For 6 crystals of space group R-3m that contain iodine, the density, lattice parameter a and formation energy given below were obtained from r2SCAN+rVV10 calculations carried out in VASP. No calculation is needed for the mean atomic mass, which follows from the composition given by the formula.

| crystal | density (g/cm³) | a (Å) | mean atomic mass (u) | formation energy (eV/atom) |
|---|---|---|---|---|
| La2GeI2 | 5.3 | 4.48 | 120.85 | -1.656 |
| PbI2 | 6.0 | 4.56 | 153.67 | -1.010 |
| SnPbI4 | 5.5 | 4.51 | 138.92 | -0.900 |
| GeBi2As2I2 | 7.1 | 4.18 | 127.75 | -0.246 |
| GeBi2Sb2I2 | 7.0 | 4.35 | 141.13 | -0.212 |
| GeBi2P2I2 | 6.7 | 4.08 | 115.19 | -0.191 |

The formation energy ranges from -1.656 eV/atom for La2GeI2 to -0.191 eV/atom for GeBi2P2I2. Formation energy and lattice parameter a are negatively correlated in this set: crystals whose formation energy is higher mostly have a smaller lattice parameter a.

The trend does not hold for PbI2 and La2GeI2. Although the formation energy of PbI2, -1.010 eV/atom, is higher than that of La2GeI2, -1.656 eV/atom, the lattice parameter a of PbI2 (4.56 Å) is larger than that of La2GeI2 (4.48 Å). The mean formation energy is -0.216 eV/atom for the 3 crystals that contain bismuth and -1.189 eV/atom for all other crystals in the table.